**Calculated volume per atom and density of crystals of space group Cmce**

Here we summarize r2SCAN calculations in VASP of the volume per atom and density for 11 crystals of space group Cmce. Note that the mean atomic mass comes from the formula alone, not from the calculations.

| crystal | volume per atom (Å³) | density (g/cm³) | mean atomic mass (u) |
|---|---|---|---|
| Pb | 36.35 | 9.5 | 207.2 |
| Bi | 31.40 | 11.1 | 209.0 |
| Sn | 29.86 | 6.6 | 118.7 |
| In | 28.97 | 6.6 | 114.8 |
| Cl | 27.76 | 2.1 | 35.5 |
| Mg | 23.77 | 1.7 | 24.3 |
| Si | 16.79 | 2.8 | 28.1 |
| Zn | 14.72 | 7.4 | 65.4 |
| Ru | 14.56 | 11.5 | 101.1 |
| H | 13.94 | 0.1 | 1.0 |
| Cr | 11.83 | 7.3 | 52.0 |

The volume per atom is largest for Pb, with 36.35 Å³, and smallest for Cr, with 11.83 Å³. As a rule, the volume per atom is larger where the mean atomic mass is higher, with some exceptions. One exception is Ru, with a mean atomic mass of 101.1 u and a volume per atom of 14.56 Å³, compared with Cl, with a mean atomic mass of 35.5 u and a volume per atom of 27.76 Å³. Its mean atomic mass is higher, but its volume per atom is smaller.